The maximum shift of a host atom, defect formation energy and outward shift of the neighbours of 8 point defects in crystals that contain molybdenum are tabulated below. I obtained them from calculations with PET-OMAD-S, carried out in UPET.

| crystal | crystal structure | defect | max. shift of a host atom (Å) | defect formation energy (eV) | mean outward shift of neighbours (Å) |
|---|---|---|---|---|---|
| W4MoN5 | P-6m2 | Mo vacancy, cell of 39 atoms | 0.1 | −1.4 | 0.005 |
| WMoO6 | P4mm | W-on-Mo antisite, cell of 32 atoms | 0.0 | −0.9 | 0.008 |
| TaWMoN3 | P3m1 | W vacancy, cell of 23 atoms | 0.1 | −0.9 | 0.060 |
| WMo3 | R-3m | Mo-on-W antisite, cell of 32 atoms | 0.0 | 0.0 | −0.002 |
| TaMoC2 | P-6m2 | Ta-on-Mo antisite, cell of 36 atoms | 0.0 | 0.0 | 0.032 |
| TaPt4MoSi6 | Pm | Si vacancy (site 1 of 6), cell of 23 atoms | 0.1 | 2.7 | −0.038 |
| Mo | bcc | Mo vacancy, cell of 53 atoms | 0.0 | 3.0 | −0.028 |
| AlPtMo6 | Pm-3 | Pt vacancy, cell of 31 atoms | 0.0 | 4.2 | −0.047 |

Outward shift of the neighbours and defect formation energy broadly move in opposite directions. Most crystals with a larger outward shift of the neighbours have a lower defect formation energy. I find that the Ta-on-Mo antisite in TaMoC2 and the Mo vacancy in W4MoN5 break the tendency. The Ta-on-Mo antisite in TaMoC2 has the larger outward shift of the neighbours (0.032 Å to 0.005 Å), while its defect formation energy, 0.0 eV, is higher than that of the Mo vacancy in W4MoN5, −1.4 eV.

All defects here are neutral. Their energies refer to atoms exchanged with the pure elements.